### Values of formation energy and mean nearest-neighbour distance in crystals that contain praseodymium

For 20 crystals that contain praseodymium, we calculated the formation energy and mean nearest-neighbour distance with MACE-MPA-0, using MACE 0.3.16. The results are collected in the table below.

| crystal | formation energy (eV/atom) | mean nearest-neighbour distance (Å) |
|---|---|---|
| PrMg3 (Fm-3m) | −0.120 | 3.2079 |
| PrBi2IO4 (P4/mmm) | −2.043 | 2.4776 |
| Pr2MgSnO6 (P4/mmm) | −2.702 | 2.1311 |
| PrMgCd2 (Heusler) | −0.339 | 3.1914 |
| PrNi2Sb2 (I4/mmm) | −0.607 | 2.6893 |
| PrMn2Ge2C (P4/mmm) | −0.389 | 2.3037 |
| PrGaO3 (cubic perovskite) | −2.690 | 2.1084 |
| La3PrCl4O4 (I4mm) | −3.297 | 2.6330 |
| PrB6 (Pm-3m) | −0.500 | 1.8689 |
| PrInPdO4 (I4mm) | −1.834 | 2.1685 |
| PrAlO3 (R-3c) | −3.403 | 2.0223 |
| PrTiO3 (R-3c) | −3.285 | 2.0993 |
| PrOs4P12 (Im-3) | −0.610 | 2.3733 |
| PrMg2Cd (Heusler) | −0.182 | 3.1515 |
| PrTiSO2 (P4/mmm) | −2.553 | 2.2306 |
| Pr2TiAlO6 (R-3) | −3.327 | 2.0190 |
| PrZn5 (P6/mmm) | −0.303 | 2.7083 |
| PrCd3 (Fm-3m) | −0.321 | 3.1732 |
| PrPd2Sb2 (I4/mmm) | −0.797 | 2.8242 |
| PrSbTe (P4/nmm) | −1.203 | 3.1919 |

The formation energy and the mean nearest-neighbour distance largely go together in this set: a higher formation energy usually comes with a larger mean nearest-neighbour distance. PrB6 and La3PrCl4O4 run against this pattern. PrB6 has the higher formation energy (−0.500 eV/atom vs. −3.297 eV/atom), and still its mean nearest-neighbour distance, 1.8689 Å, is smaller than the 2.6330 Å found for La3PrCl4O4. Splitting the table, we find a mean formation energy of −2.793 eV/atom for the 9 crystals that contain oxygen and of −0.488 eV/atom for all others. Looking at the formation energy, the largest value belongs to PrMg3 (−0.120 eV/atom) and the smallest to PrAlO3 (−3.403 eV/atom). For La3PrCl4O4 and Pr2TiAlO6 the formation energy is nearly the same, −3.297 eV/atom and −3.327 eV/atom, whereas the mean nearest-neighbour distance differs clearly: 2.6330 Å for La3PrCl4O4 and 2.0190 Å for Pr2TiAlO6.